# Table of densities of states near the Fermi level for crystals that contain aluminium

For 8 crystals that contain aluminium I calculated the densities of states near the Fermi level with WC, running the calculations in GPAW. The results are in the table that follows. All structures come from an earlier relaxation with PBEsol. The column for mean atomic mass needs no calculation. It follows from the formula of each crystal.

```
crystal      structure  DOS within 0.2 eV of the Fermi level (states/eV per atom)  mean atomic mass (u)
AlGaRu2         P4/mmm                                                       0.85                  74.7
ScAl         CsCl type                                                       0.40                  36.0
Al4CoRh2Ru        P4mm                                                       0.30                  59.2
AlCo2Ni           Pmmm                                                       1.22                  50.9
HfCrAlN3          I4mm                                                       0.17                  49.9
Al4CoNiIr2        I4mm                                                       0.38                  76.2
Al3Rh       Cu3Au type                                                       0.32                  46.0
Al2Cu           I4/mcm                                                       0.34                  39.2
```

The highest density of states near the Fermi level in the table belongs to AlCo2Ni, at 1.22 states/eV per atom, and the lowest to HfCrAlN3, at 0.17 states/eV per atom. In this table I see no clear relation between the mean atomic mass and the density of states near the Fermi level.